## Formation energy, mean nearest-neighbour distance and effective hole mass in a set of crystals that contain tin

This entry holds the formation energy, mean nearest-neighbour distance and effective hole mass of 12 crystals that contain tin, as calculated with r2SCAN+rVV10 in VASP 6.6.1. The mean atomic mass column comes from the formulas, not from the calculations.

| crystal | structure | mean atomic mass (u) | formation energy (eV/atom) | mean nearest-neighbour distance (Å) | hole mass (mₑ) |
|---|---|---|---|---|---|
| Ge3Sn5O8 | P4mm | 58.7 | -1.33 | 2.139 | 2.80 |
| MgSn5O6 | P4mm | 59.5 | -1.62 | 2.154 | 1.33 |
| MgSnS2 | P4/nmm | 51.8 | -0.86 | 2.581 | 1.17 |
| ZnSn3O4 | P4mm | 60.7 | -1.38 | 2.133 | 0.83 |
| PtSn2Se3S3 | Cm | 85.1 | -0.50 | 2.521 | 0.66 |
| SnPBr | P3m1 | 76.5 | -0.29 | 2.684 | 0.61 |
| NbSn2BiO6 | R3 | 63.5 | -1.85 | 2.063 | 0.60 |
| GeSnS2 | Pmc2_1 | 63.9 | -0.44 | 2.470 | 0.56 |
| PtSnSe2S2 | P2/m | 89.3 | -0.53 | 2.471 | 0.54 |
| Ge5Sn3Se8 | P1 | 84.4 | -0.31 | 2.589 | 0.39 |
| Sn2TeSe | Pmn2_1 | 111.0 | -0.36 | 2.848 | 0.19 |
| Sn2SeS | Amm2 | 87.1 | -0.49 | 2.638 | 0.11 |

The largest effective hole mass in the table belongs to Ge3Sn5O8 (2.80 mₑ), the smallest to Sn2SeS (0.11 mₑ). Broadly, a larger effective hole mass comes with a lower mean atomic mass in this table, although the pattern is not strict. Compare PtSn2Se3S3 and GeSnS2: effective hole mass 0.66 mₑ and 0.56 mₑ, mean atomic mass 85.1 u and 63.9 u. Here the crystal with the larger effective hole mass has the higher mean atomic mass, against the trend. The 4 crystals that contain oxygen have a mean effective hole mass of 1.39 mₑ, the others one of 0.53 mₑ.